**Crystals that contain oxygen: effective hole mass, minimum direct gap, effective electron mass and formation energy**

For 9 crystals that contain oxygen, the effective hole mass, minimum direct gap, effective electron mass and formation energy were calculated with r2SCAN in GPAW and are given in the table.

| crystal | hole mass (mₑ) | minimum direct gap (eV) | electron mass (mₑ) | formation energy (eV/atom) |
|---|---|---|---|---|
| HfSnSO2 (P4/mmm) | 0.1 | 0.9 | 0.15 | -2.0356 |
| MgZn4CdO6 (Cm) | 0.6 | 1.1 | 0.20 | -1.7227 |
| MgZn3O4 (Cm) | 0.8 | 1.8 | 0.25 | -1.9399 |
| SnSiO4 (I4_1md) | 1.4 | 3.3 | 0.30 | -2.2136 |
| LuYSi2O7 (C2) | 2.6 | 5.4 | 0.51 | -3.4563 |
| Si2CO6 (C2) | 2.8 | 7.4 | 0.52 | -2.2409 |
| KScSiO4 (P6_3) | 2.8 | 4.9 | 0.55 | -3.0595 |
| Nb2VSbO10 (Pm) | 2.2 | 1.5 | 1.28 | -2.3596 |
| Zr3SiO8 (Immm) | 1.7 | 3.1 | 1.30 | -3.3651 |

Crystals with a larger effective electron mass tend to have a lower formation energy. This does not hold for Nb2VSbO10 and LuYSi2O7. The effective electron mass of Nb2VSbO10 is larger, 1.28 mₑ against 0.51 mₑ, while its formation energy is higher, -2.3596 eV/atom against -3.4563 eV/atom. The mean formation energy is -2.8671 eV/atom for the 5 crystals that contain silicon and -2.0145 eV/atom for all others in the table. Despite almost equal values of effective electron mass, 0.51 mₑ for LuYSi2O7 and 0.52 mₑ for Si2CO6, the formation energy is -3.4563 eV/atom for the one and -2.2409 eV/atom for the other.